Below, the minimum direct gaps are listed for 7 crystals of space group P4/mmm that contain oxygen. These values were obtained from calculations with PW91 in FLEUR. The calculations were done on structures that had previously been relaxed with LDA. The mean atomic mass is listed for reference. It follows from the formula and is not a result of the calculations.

| crystal | mean atomic mass (u) | minimum direct gap (eV) |
|---|---|---|
| BaCaHf2O6 | 63.0 | 3.9 |
| BaZr2PbO6 | 62.3 | 3.6 |
| Ca2TiSnO6 | 34.3 | 2.6 |
| Sr2TiSnO6 | 43.8 | 2.4 |
| BaCaTi2O6 | 36.9 | 2.2 |
| Ba2TiSnO6 | 53.7 | 2.2 |
| LiGaO2 | 27.2 | 1.6 |

Where the minimum direct gap is larger, the mean atomic mass is mostly higher too. Against this tendency, Ca2TiSnO6 has a larger minimum direct gap than Ba2TiSnO6 (2.6 eV against 2.2 eV) and still a lower mean atomic mass (34.3 u against 53.7 u). When one element is exchanged for heavier members of the same group, as in Ca2TiSnO6 2.6 eV, Sr2TiSnO6 2.4 eV, Ba2TiSnO6 2.2 eV, the minimum direct gap falls at each step. The 4 crystals that contain barium have a mean minimum direct gap of 3.0 eV, and the others one of 2.2 eV. The minimum direct gap ranges from 1.6 eV for LiGaO2 to 3.9 eV for BaCaHf2O6.